This table collects band gap, ionisation energy and electron affinity for 17 films that contain magnesium, all obtained from HSE06@PBE calculations in GPAW. Structural relaxation was done separately, with r2SCAN, prior to these calculations.

\begin{tabular}{lrrrrr}
\hline
crystal & crystal structure & film & band gap (eV) & ionisation energy (eV) & electron affinity (eV) \\
\hline
NaMgF3(001) & Pnma & 5.3 Å & 7.8 & 9.590 & 1.7 \\
MgCdSeS(11-20) & P3m1 & 4.2 Å & 3.7 & 7.018 & 3.3 \\
MgCdS2(11-20) & P3m1 & 6.1 Å & 3.5 & 6.867 & 3.3 \\
Mg3HgSe2S2(11-20) & P3m1 & 4.1 Å & 3.5 & 6.699 & 3.2 \\
MgHfIn2O6(11-20) & P-3m1 & 7.0 Å & 3.4 & 7.049 & 3.7 \\
MgCd2C3N6(010) & C2/m & 15.5 Å & 3.4 & 5.675 & 2.3 \\
MgCdSe2(11-20) & R3m & 4.3 Å & 3.3 & 6.702 & 3.4 \\
MgTe(10-10) & wurtzite & 7.9 Å & 3.3 & 6.301 & 3.0 \\
MgCd2Te2Se(11-20) & P3m1 & 4.5 Å & 3.0 & 6.153 & 3.1 \\
MgZn2Se3(010) & Imm2 & 12.2 Å & 2.9 & 6.696 & 3.8 \\
Mg2SeS(100) & Pmmn & 7.5 Å & 2.5 & 5.835 & 3.3 \\
MgPbS2(010) & Pmmn & 17.1 Å & 2.1 & 4.967 & 2.9 \\
SrMgSe2(110) & P4/mmm & 8.9 Å & 1.8 & 5.098 & 3.3 \\
MgTe2(110) & Pa-3 & 7.4 Å & 1.6 & 5.197 & 3.6 \\
Mg2Ge(111) & antifluorite & 3.7 Å & 1.2 & 3.807 & 2.6 \\
Sr4MgZnN4(100) & Cmmm & 5.4 Å & 1.2 & 3.714 & 2.6 \\
KMgBi(100) & P4/nmm & 7.3 Å & 0.8 & 3.881 & 3.0 \\
\hline
\end{tabular}

- NaMgF3(001) has the highest ionisation energy in the table, 9.590 eV, and Sr4MgZnN4(100) the lowest, 3.714 eV.
- Most crystals with a higher ionisation energy also show a larger band gap.
- Compare MgZn2Se3(010) and MgCd2C3N6(010). The ionisation energy is 6.696 eV for MgZn2Se3(010) and 5.675 eV for MgCd2C3N6(010), and the band gap is 2.9 eV for MgZn2Se3(010) and 3.4 eV for MgCd2C3N6(010). The crystal with the higher ionisation energy thus has the smaller band gap, against the tendency.